**Results for films that contain arsenic: band gap and surface energy**

For each of 18 films that contain arsenic, the table gives the band gap and surface energy as calculated with PBEsol in VASP 6.6.1.

```
crystal           crystal structure    film  band gap (eV)  surface energy (J/m²)
CaCdAsBr(11-20)               P-6m2   4.8 Å           1.96                    0.1
AlTlAsP(11-20)                 P3m1  12.3 Å           0.48                    0.4
Al2InSbAs2(010)                Imm2   4.2 Å           0.97                    0.5
Ga2In2SbAs3(010)                 Cm   6.3 Å           0.17                    0.6
Al2SbAs(11-20)                 P3m1   8.4 Å           1.27                    0.6
Al4SbAs3(010)                    Cm   4.1 Å           1.71                    0.6
In2AsP(11-20)                   R3m   6.3 Å           0.45                    0.6
Al2InAs2P(100)                I-4m2   8.1 Å           0.93                    0.7
Ga3AlAs4(11-20)                 R3m   6.0 Å           0.15                    0.8
YAsO4(001)                   I4_1/a   5.6 Å           3.77                    0.8
Co2SbAsSe2(001)                P2_1  17.4 Å           0.23                    1.1
AlB2AsP2(010)                  Imm2   6.9 Å           0.00                    1.1
NiAs2(001)                     C2/c  13.1 Å           0.00                    1.2
ZrAs2(001)                     Pnma  13.5 Å           0.00                    1.5
Fe2As(100)                   P4/nmm   3.6 Å           0.00                    1.5
CoAs(010)                      Pnma   5.1 Å           0.00                    1.6
NbSiAs(100)                  P4/nmm   7.0 Å           0.00                    2.1
RuAs2(100)                     Pnnm   8.1 Å           0.00                    2.3
```

In this set, RuAs2(100) has the highest surface energy and CaCdAsBr(11-20) the lowest surface energy, with values of 2.3 J/m² and 0.1 J/m². Where the surface energy is higher, the band gap is mostly smaller.

An exception to this is YAsO4(001). Its surface energy (0.8 J/m²) is higher than that of AlTlAsP(11-20) (0.4 J/m²), yet its band gap (3.77 eV) is larger than the 0.48 eV of AlTlAsP(11-20). Averaged over the 7 crystals that contain aluminium, the surface energy is 0.7 J/m². For the rest it is 1.2 J/m².